The table below lists the electron affinity and minimum direct gap of 7 films that contain sulfur, all calculated with LAK in VASP. The calculations started from crystal structures that had been relaxed with r2SCAN.

```
crystal       crystal structure    film  electron affinity (eV)  minimum direct gap (eV)
KSbS2(001)                 C2/c  11.7 Å                   3.145                     1.73
KBiS2(11-20)               R-3m  12.3 Å                   2.241                     2.41
HgS(110)            zinc blende  16.6 Å                   5.156                     0.68
BiSI(010)                  Pnma   6.2 Å                   4.013                     1.83
PbSO3(010)               P2_1/m  10.8 Å                   2.924                     3.47
Na4SeS(101)              P4/mmm  15.3 Å                   1.398                     2.86
K2S(111)           antifluorite   8.6 Å                   1.030                     2.48
```

Crystals with a larger electron affinity mostly had a smaller minimum direct gap. Comparing PbSO3(010) with K2S(111) went against the tendency: the electron affinity of PbSO3(010) was larger (2.924 eV against 1.030 eV), yet its minimum direct gap was larger (3.47 eV against 2.48 eV). In this set, the minimum direct gap was largest for PbSO3(010), with 3.47 eV, and smallest for HgS(110), with 0.68 eV.